# Table of point defects in crystals that contain phosphorus with change in volume per atom and distance to the site's neighbours

The numbers below are calculated, not measured: change in volume per atom and distance to the site's neighbours for 11 point defects in crystals that contain phosphorus, obtained with PET-MAD-S 1.6 in UPET.

| crystal | crystal structure | defect | change in volume (%) | mean distance to neighbours (Å) |
|---|---|---|---|---|
| MoP | WC type | Sr-doped, cell of 36 atoms | 3.45 | 2.6538 |
| AlIn2P3 | P3m1 | Te-doped, cell of 24 atoms | 2.94 | 2.8159 |
| HgP4 | P2_1/c | Se-doped, cell of 30 atoms | 1.07 | 2.3158 |
| Sn3P2N2 | P2_1/m | S-doped, cell of 28 atoms | 0.64 | 2.8591 |
| Al3AsP2 | P3m1 | Se-doped, cell of 48 atoms | 0.58 | 2.5356 |
| Li3LaSbP | P3m1 | 8.33% Mg | −0.12 | 2.9322 |
| Ga2AsP | R3m | Si-doped, cell of 32 atoms | −0.24 | 2.3558 |
| Al2In4Sb3P3 | P3m1 | Si-doped, cell of 36 atoms | −0.37 | 2.6039 |
| GaBAsP | R3m | Ge-doped, cell of 28 atoms | −0.77 | 2.2628 |
| AlP | zinc blende | Si-doped, cell of 32 atoms | −0.81 | 2.2845 |
| Al3As2P | I-4m2 | N-doped, cell of 30 atoms | −4.36 | 2.0151 |

There is a general tendency for the change in volume per atom to be larger when the distance to the site's neighbours is larger, but it is a tendency, not a strict rule. Compare Li3LaSbP with 8.33% Mg with Sr-doped MoP. Although Li3LaSbP with 8.33% Mg has the larger distance to the site's neighbours, 2.9322 Å against 2.6538 Å, its change in volume per atom of −0.12 % is smaller than that of Sr-doped MoP, 3.45 %. If you take the 4 entries that contain arsenic, their distance to the site's neighbours averages 2.2923 Å. For the others the average is 2.6379 Å. Of all the entries, N-doped Al3As2P has the smallest distance to the site's neighbours (2.0151 Å), while Li3LaSbP with 8.33% Mg has the largest (2.9322 Å).